For 15 films that contain silicon, the ionisation energy and minimum direct gap were determined by calculation. The method was HSE06 and the code was VASP 6.6.1. Prior to these calculations, all structures were relaxed using r2SCAN.

\begin{tabular}{lrrrr}
\hline
crystal & crystal structure & film & ionisation energy (eV) & minimum direct gap (eV) \\
\hline
HfSiO4(100) & P-42\_1m & 9.0 Å & 8.6 & 6.4 \\
ThSiO4(110) & I4\_1/amd & 7.6 Å & 8.0 & 5.7 \\
ZnSiO3(11-20) & R3m & 7.8 Å & 8.2 & 4.7 \\
SiC(10-10) & wurtzite & 10.7 Å, H-capped & 5.6 & 4.1 \\
CuSi2N3(110) & Cmc2\_1 & 14.2 Å & 5.5 & 3.5 \\
SiSn(11-20) & wurtzite & 6.3 Å, H-capped & 5.4 & 3.0 \\
Si2Ge3Sn(100) & Pmn2\_1 & 6.1 Å, H-capped & 5.1 & 2.1 \\
CuSiAsS(11-20) & R3m & 3.8 Å & 5.8 & 2.0 \\
CdSiSbN(11-20) & P3m1 & 7.8 Å & 5.2 & 1.8 \\
Si5Sn(010) & Imm2 & 5.9 Å, H-capped & 4.7 & 1.8 \\
Cu2SiSe3(010) & Cc & 11.6 Å & 5.9 & 1.6 \\
TiSiC2(11-20) & P3m1 & 6.5 Å & 4.6 & 1.6 \\
Mg2Si(110) & antifluorite & 11.2 Å & 4.2 & 0.9 \\
Ba2Si(111) & antifluorite & 13.9 Å & 2.2 & 0.7 \\
CrSi2(0001) & P6\_422 & 10.5 Å & 4.2 & 0.5 \\
\hline
\end{tabular}

A higher ionisation energy is, for the most part, accompanied by a larger minimum direct gap. One exception is Cu2SiSe3(010) relative to Si2Ge3Sn(100). The ionisation energy is 5.9 eV for Cu2SiSe3(010) and 5.1 eV for Si2Ge3Sn(100), but the minimum direct gap of Cu2SiSe3(010), 1.6 eV, is smaller than the 2.1 eV of Si2Ge3Sn(100). A mean minimum direct gap of 5.6 eV is obtained for the 3 crystals that contain oxygen, as opposed to 2.0 eV for the rest of the set. Values of the minimum direct gap range from 0.5 eV for CrSi2(0001) to 6.4 eV for HfSiO4(100).